Calculated distance to the site's neighbours and maximum atomic spin moment of point defects in crystals that contain magnesium

I calculated the distance to the site's neighbours and maximum atomic spin moment of 10 point defects in crystals that contain magnesium with PBEsol, using VASP, and collect the results in the table below.

<table>
<tr><th>crystal</th><th>crystal structure</th><th>defect</th><th>mean distance to neighbours (Å)</th><th>max. spin moment of an atom (μB)</th></tr>
<tr><td>Mg2SiSnN4</td><td>I-4</td><td>Al-doped, cell of 32 atoms</td><td>1.8828</td><td>0.1</td></tr>
<tr><td>Mg2HfSiO6</td><td>R3</td><td>Ga-doped, cell of 40 atoms</td><td>2.0194</td><td>0.1</td></tr>
<tr><td>MgSe</td><td>zinc blende</td><td>P-doped, cell of 32 atoms</td><td>2.5222</td><td>0.2</td></tr>
<tr><td>Mg4Se3S</td><td>Pm</td><td>As-doped, cell of 32 atoms</td><td>2.6082</td><td>0.3</td></tr>
<tr><td>MgSiN2</td><td>P3m1</td><td>Cu-doped, cell of 36 atoms</td><td>1.9746</td><td>0.3</td></tr>
<tr><td>Mg3Br4F2</td><td>I4/mmm</td><td>S-doped, cell of 36 atoms</td><td>2.5740</td><td>0.5</td></tr>
<tr><td>MgZn2Cd3O6</td><td>P3m1</td><td>16.7% Cu</td><td>2.0058</td><td>0.6</td></tr>
<tr><td>Mg4VN4</td><td>P-43m</td><td>6.25% C</td><td>2.1715</td><td>0.9</td></tr>
<tr><td>Mg3MnNi2</td><td>Fd-3m</td><td>Cr-doped, cell of 24 atoms</td><td>2.4113</td><td>2.9</td></tr>
<tr><td>MgZn2O3</td><td>Imm2</td><td>10% Mn</td><td>2.0197</td><td>4.3</td></tr>
</table>

In this table I find no clear relation between the maximum atomic spin moment and the distance to the site's neighbours. The mean maximum atomic spin moment is 0.2 μB among the 3 crystals that contain silicon and 1.4 μB among those that do not.